# Films that contain ruthenium: work function and net spin moment per atom

The table below lists the work function and net spin moment per atom of 9 films that contain ruthenium, calculated with PBE in VASP.

<table>
<tr><th>crystal</th><th>crystal structure</th><th>film</th><th>work function (eV)</th><th>net moment per atom (μB)</th></tr>
<tr><td>Fe2Ru(100)</td><td>Fmmm</td><td>4.3 Å</td><td>3.945</td><td>1.809</td></tr>
<tr><td>GdPdRuSi2(100)</td><td>I-4m2</td><td>6.1 Å</td><td>4.061</td><td>1.422</td></tr>
<tr><td>ZrCrRu2(110)</td><td>P4/mmm</td><td>4.5 Å</td><td>4.118</td><td>0.489</td></tr>
<tr><td>Fe5Ni7Ru2(001)</td><td>–</td><td>9 Å, Ru at the surface</td><td>4.462</td><td>1.420</td></tr>
<tr><td>Fe2NiRu2(001)</td><td>–</td><td>7 Å, Ru at the surface</td><td>4.525</td><td>1.381</td></tr>
<tr><td>GaRu3(0001)</td><td>P6_3/mmc</td><td>4.4 Å</td><td>4.807</td><td>0.000</td></tr>
<tr><td>Ru3W3S2O10(100)</td><td>–</td><td>10 Å, S at the surface</td><td>4.833</td><td>0.124</td></tr>
<tr><td>CoRu4(10-10)</td><td>–</td><td>12 Å, Co at the surface</td><td>4.846</td><td>0.312</td></tr>
<tr><td>PtRuO4(100)</td><td>Cmmm</td><td>6.4 Å</td><td>6.274</td><td>0.156</td></tr>
</table>

In most cases, a larger work function is accompanied by a smaller net spin moment per atom. Compared with GaRu3(0001), CoRu4(10-10) has the larger work function (4.846 eV against 4.807 eV) and nevertheless the larger net spin moment per atom (0.312 μB against 0.000 μB), contrary to the tendency. Although the work function of GdPdRuSi2(100) (4.061 eV) is close to that of ZrCrRu2(110) (4.118 eV), the two differ markedly in net spin moment per atom, with 1.422 μB and 0.489 μB. The work function ranges from 3.945 eV for Fe2Ru(100) to 6.274 eV for PtRuO4(100).